### Density, shear modulus and volume per atom of crystals that contain nickel

This table holds calculated density, shear modulus and volume per atom for 6 crystals that contain nickel. The method was MEAM, and the program was LAMMPS. The mean atomic mass is not a calculated result but follows from the formula.

<table>
<tr><th>crystal</th><th>mean atomic mass (u)</th><th>density (g/cm³)</th><th>shear modulus (GPa)</th><th>volume per atom (Å³)</th></tr>
<tr><td>CoNi2 (C2/m)</td><td>59</td><td>8.884</td><td>92.46</td><td>11.0</td></tr>
<tr><td>Ni3Pt (Cu3Au type)</td><td>93</td><td>12.886</td><td>88.28</td><td>12.0</td></tr>
<tr><td>Cr2Fe2Ni (Fmm2)</td><td>55</td><td>7.792</td><td>85.44</td><td>11.7</td></tr>
<tr><td>NiPt (P4/mmm)</td><td>127</td><td>16.215</td><td>84.62</td><td>13.0</td></tr>
<tr><td>Mn2FeCoNi12 (I4/mmm)</td><td>58</td><td>8.604</td><td>79.23</td><td>11.2</td></tr>
<tr><td>NiCu (P4/mmm)</td><td>61</td><td>8.941</td><td>71.41</td><td>11.4</td></tr>
</table>

The shear modulus is highest for CoNi2 and lowest for NiCu. No clear link between volume per atom and shear modulus appears here.